Using UPET 0.3.1, the density and volume per atom of 9 crystals that contain lithium were calculated with PET-OMat-S. The results are tabulated below. Unlike the other columns, the mean atomic mass follows from the formula alone.

\begin{tabular}{lrrr}
\hline
crystal & density (g/cm³) & volume per atom (Å³) & mean atomic mass (u) \\
\hline
LiAu (CsCl type) & 11.10 & 15.2 & 102 \\
LiZnAg2 (P4/mmm) & 7.52 & 15.9 & 72 \\
NaLi2Hg (Heusler) & 4.78 & 20.6 & 59 \\
Ba2LiOsO6 (Fm-3m) & 6.84 & 13.8 & 57 \\
Li2PtH2 (I4/mmm) & 6.98 & 10.0 & 42 \\
LiScNi2O4 (P4/mmm) & 4.72 & 10.3 & 29 \\
LiIn2H6 (P321) & 3.73 & 12.0 & 27 \\
Li4ZrTiSi2O10 (P4mm) & 3.26 & 10.8 & 21 \\
LiC (I4\_1/acd) & 1.33 & 11.8 & 9 \\
\hline
\end{tabular}

The volume per atom is largest for NaLi2Hg and smallest for Li2PtH2, with values of 20.6 Å³ and 10.0 Å³ respectively. In general, the volume per atom is larger where the mean atomic mass is higher.

Not all crystals follow this pattern. For Li2PtH2, the mean atomic mass is 42 u and thus higher than the 9 u of LiC, while the volume per atom of Li2PtH2 (10.0 Å³) is smaller than that of LiC (11.8 Å³). Another exception is found for LiAu and NaLi2Hg. Although LiAu has the higher mean atomic mass (102 u against 59 u), its volume per atom of 15.2 Å³ is smaller than that of NaLi2Hg (20.6 Å³). It is not shown by these calculations whether all of the crystals can be made. Some are known only on paper.